# Table of electron affinity, surface energy, minimum direct gap and ionisation energy for films with (110) faces

Calculations with PBEsol in the unnamed code give the electron affinity, surface energy, minimum direct gap and ionisation energy listed below for 12 films with (110) faces.

```
crystal        crystal structure    film  electron affinity (eV)  surface energy (J/m²)  minimum direct gap (eV)  ionisation energy (eV)
Ca3CdO4(110)              P4/mmm   7.1 Å                    2.30                   0.71                      2.2                    4.21
InP(110)             zinc blende   4.2 Å                    3.68                   0.57                      1.8                    5.40
ZnTe(110)            zinc blende  10.7 Å                    3.42                   0.34                      1.7                    5.15
SrGeF6(110)                Fm-3m   8.9 Å                    3.18                   0.55                      4.6                    7.75
CsCl(110)              CsCl type   5.8 Å                    1.03                   0.16                      4.5                    5.49
Mg2As2O7(110)               C2/m   5.1 Å                    4.24                   0.65                      3.4                    7.67
CdPb4Te5(110)               I4/m  21.2 Å                    4.13                   0.32                      0.7                    4.50
CdSiBi2(110)               I-42d   4.6 Å                    4.19                   0.36                      0.4                    4.60
Mg3ZnO4(110)              P4/mmm   4.2 Å                    2.56                   0.93                      2.8                    4.89
SrCaTe2(110)              P4/mmm   9.7 Å                    2.83                   0.34                      1.7                    4.53
MgSe(110)              rock salt  11.7 Å                    3.82                   0.80                      1.2                    4.99
InCuSe2(110)               I-42d   8.2 Å                    4.38                   0.41                      0.7                    5.04
```

The minimum direct gap and the surface energy show no clear relation in this table. Averaged over the 3 crystals that contain magnesium, the surface energy is 0.79 J/m². For the remaining crystals the mean is 0.42 J/m². Among these crystals, the surface energy of Mg3ZnO4(110) is the highest, at 0.93 J/m². That of CsCl(110) is the lowest, at 0.16 J/m².